Calculated lattice parameter a and band gap of crystals of space group Pm that contain oxygen

Below are 6 crystals of space group Pm that contain oxygen with their lattice parameter a and band gap. All values were calculated with revPBE using SIESTA 5.4.2.

\begin{tabular}{lrr}
\hline
crystal & a (Å) & band gap (eV) \\
\hline
Sr2VSbO6 & 3.98 & 0.0 \\
Al2GaInO6 & 6.07 & 2.1 \\
Ta3NbO10 & 3.88 & 1.6 \\
ZrMoO5 & 4.01 & 0.8 \\
Ba2VSbO6 & 4.15 & 0.0 \\
BaSrVSbO6 & 4.08 & 0.0 \\
\hline
\end{tabular}

Of all entries, Al2GaInO6 has the largest lattice parameter a, at 6.07 Å, and Ta3NbO10 the smallest, at 3.88 Å. Band gap does not follow lattice parameter a in any clear way across these crystals.

Remark: revPBE usually underestimates band gaps compared with measurement.